Results for crystals that contain tantalum: formation energy and density of states near the Fermi level

The following table contains 8 crystals that contain tantalum. For each, the formation energy and density of states near the Fermi level were computed with PBE in VASP 6.6.1. The calculations give no indication of whether each of these crystals can be produced. Some of them have so far been described only in theory.

| crystal | formation energy (eV/atom) | DOS within 0.2 eV of the Fermi level (states/eV per atom) |
|---|---|---|
| Ta2NbN3 (P-6) | −1.182 | 0.11 |
| Ta2Se5 (P2/m) | −0.381 | 0.60 |
| TaNbCo6 (P-6m2) | −0.209 | 1.00 |
| TiTa2N3 (P-6) | −1.293 | 0.25 |
| Zr2TiTaN4 (P4/mmm) | −1.502 | 0.40 |
| MgTa2PbN4 (I-4m2) | −0.220 | 0.42 |
| LiTaRu2 (Heusler) | −0.184 | 0.84 |
| ZrTa2WSi4 (Pmm2) | −0.244 | 0.41 |

As a rule, the crystals whose formation energy is higher are also those whose density of states near the Fermi level is higher. The tendency is not without exceptions. One departure from the trend concerns Ta2NbN3 and Zr2TiTaN4. With a formation energy of −1.182 eV/atom, Ta2NbN3 lies above Zr2TiTaN4 at −1.502 eV/atom, but its density of states near the Fermi level, 0.11 states/eV per atom, is lower than that of Zr2TiTaN4, 0.40 states/eV per atom. For the 4 crystals that contain nitrogen, the density of states near the Fermi level averages 0.29 states/eV per atom. The corresponding figure for the other crystals is 0.71 states/eV per atom.